The entries in the table are the densities of states near the Fermi level of 8 crystals with the antifluorite structure, computed with r2SCAN in GPAW. These calculations start from structures relaxed with PBEsol, not with the method used for the properties themselves. Unlike the other columns, the mean atomic mass needs no calculation. It is fixed by the formula alone.

| crystal | DOS within 0.2 eV of the Fermi level (states/eV per atom) | mean atomic mass (u) |
|---|---|---|
| Al2Cu | 0.263 | 39 |
| Al2Au | 0.288 | 84 |
| Rh2P | 0.298 | 79 |
| Al2Pt | 0.372 | 83 |
| Ti2Co | 0.882 | 52 |
| Hf2Ni | 1.390 | 139 |
| Ti2Ni | 1.550 | 51 |
| V2Ni | 1.704 | 54 |

For these crystals, the density of states near the Fermi level and the mean atomic mass appear to be unrelated. The mean density of states near the Fermi level is 1.548 states/eV per atom for the 3 crystals that contain nickel and 0.421 states/eV per atom for all other crystals in the table.